Calculations with PBEsol in ABINIT supply the effective electron mass, effective hole mass and formation energy of 9 crystals that contain arsenic, which the following table sets side by side. The mean atomic mass does not come from the calculations. It follows directly from the chemical formula.

| crystal | structure | mean atomic mass (u) | electron mass (mₑ) | hole mass (mₑ) | formation energy (eV/atom) |
|---|---|---|---|---|---|
| Mg2HfSiAs4 | I-4 | 69.4 | 0.434 | 1.38 | -0.326 |
| MgHfAs2 | I-42d | 88.2 | 0.799 | 1.25 | -0.431 |
| ZrCoAs | half-Heusler | 75.0 | 2.322 | 1.19 | -0.938 |
| Al5As2P3 | R3m | 37.8 | 0.316 | 0.30 | -0.514 |
| Ga2BAsP2 | I-4m2 | 47.9 | 0.304 | 0.20 | -0.155 |
| Al5Sb3As2 | I-4m2 | 65.0 | 0.129 | 0.18 | -0.218 |
| Ga5As2P3 | R3m | 59.1 | 0.109 | 0.16 | -0.362 |
| AlGa4As4P | R3m | 63.7 | 0.057 | 0.12 | -0.352 |
| Al4Bi2SbAs | P-4m2 | 90.3 | 0.030 | 0.07 | -0.048 |

The effective electron mass ranges from 0.030 mₑ for Al4Bi2SbAs up to 2.322 mₑ for ZrCoAs. Where the effective electron mass is larger, the effective hole mass tends to be larger too. With an effective electron mass of 2.322 mₑ, ZrCoAs outranks Mg2HfSiAs4 at 0.434 mₑ. Its effective hole mass, however, comes out smaller: 1.19 mₑ for ZrCoAs against 1.38 mₑ for Mg2HfSiAs4. On average, the effective electron mass comes to 0.133 mₑ for the 4 crystals that contain aluminium and to 0.794 mₑ for the rest.